**Distance to the site's neighbours, substitution energy, maximum gap near the Fermi level and maximum atomic spin moment, computed for point defects in crystals that contain silicon**

Calculations with r2SCAN+rVV10 in the unnamed plane-wave code gave the distance to the site's neighbours, substitution energy, maximum gap near the Fermi level and maximum atomic spin moment of 10 point defects in crystals that contain silicon shown in the table.

\begin{tabular}{lrrrrrr}
\hline
crystal & crystal structure & defect & mean distance to neighbours (Å) & substitution energy (eV) & max. gap near the Fermi level (eV) & max. spin moment of an atom (μB) \\
\hline
Mg2SiO4 & P-3m1 & In-doped, cell of 42 atoms & 2.033 & 7.74 & 4.829 & 0.217 \\
HfSiO4 & I4\_1/amd & Cu-doped, cell of 48 atoms & 2.222 & 13.80 & 4.725 & 1.056 \\
Ca2SiO4 & I4/mmm & H-doped, cell of 35 atoms & 1.835 & 7.11 & 4.388 & 0.106 \\
ZnSiN2 & Pna2\_1 & In-doped, cell of 32 atoms & 2.076 & 6.02 & 3.112 & 0.148 \\
In2Si2O7 & Fd-3m & Zn-doped, cell of 44 atoms & 1.915 & 1.95 & 2.713 & 0.099 \\
SiN2 & Pa-3 & Co-doped, cell of 48 atoms & 1.917 & 3.17 & 2.621 & 0.799 \\
SiC & P6\_3mc & Re-doped, cell of 32 atoms & 1.995 & 5.06 & 1.069 & 0.531 \\
CuSiO3 & Pmma & Fe-doped, cell of 40 atoms & 1.950 & -0.77 & 0.791 & 3.583 \\
CdSiP2 & I-42d & Bi-doped, cell of 40 atoms & 2.760 & 2.49 & 0.471 & 0.183 \\
Si & Cmcm & Co-doped, cell of 60 atoms & 2.271 & 2.23 & 0.273 & 0.954 \\
\hline
\end{tabular}

Crystals with a larger maximum gap near the Fermi level tend to have a higher substitution energy. The tendency does not hold for Zn-doped In2Si2O7 compared with Re-doped SiC. Although Zn-doped In2Si2O7 has the larger maximum gap near the Fermi level (2.713 eV, against 1.069 eV for Re-doped SiC), its substitution energy of 1.95 eV is lower than the 5.06 eV of Re-doped SiC. Substitution energy: maximum 13.80 eV for Cu-doped HfSiO4, minimum -0.77 eV for Fe-doped CuSiO3. The defects are neutral. Their energies refer to atoms exchanged with the pure elements.